Crystals of space group P4/nmm and their product of resistivity and mean free path and volume per atom

Calculations with VASP at the PBEsol level furnish the product of resistivity and mean free path and volume per atom of the 15 crystals of space group P4/nmm collected in the following table.

| crystal | resistivity × mean free path (×10⁻¹⁶ Ω m²) | volume per atom (Å³) |
|---|---|---|
| YTiGa | 16.642 | 20.9 |
| TiNbCu | 7.992 | 15.1 |
| LaRuSi | 14.942 | 20.8 |
| VAu | 9.298 | 15.0 |
| MoSiGe | 52.789 | 14.1 |
| TiCu | 10.562 | 13.8 |
| CuMo | 10.186 | 13.7 |
| CaLa | 15.069 | 37.4 |
| NaSiSn | 19.780 | 26.1 |
| NiPtGe | 28.900 | 13.4 |
| ScHfSb | 14.546 | 22.2 |
| NbRuN | 10.588 | 12.4 |
| MgAlSi | 10.267 | 17.8 |
| NbGeSb | 42.494 | 18.7 |
| TiGeSb | 16.742 | 18.3 |

Within this table, the product of resistivity and mean free path and the volume per atom show no clear relation to one another. With products of resistivity and mean free path of 14.942 ×10⁻¹⁶ Ω m² and 15.069 ×10⁻¹⁶ Ω m², LaRuSi and CaLa are hardly distinguishable in this respect, yet the volume per atom is 20.8 Å³ for the one and 37.4 Å³ for the other.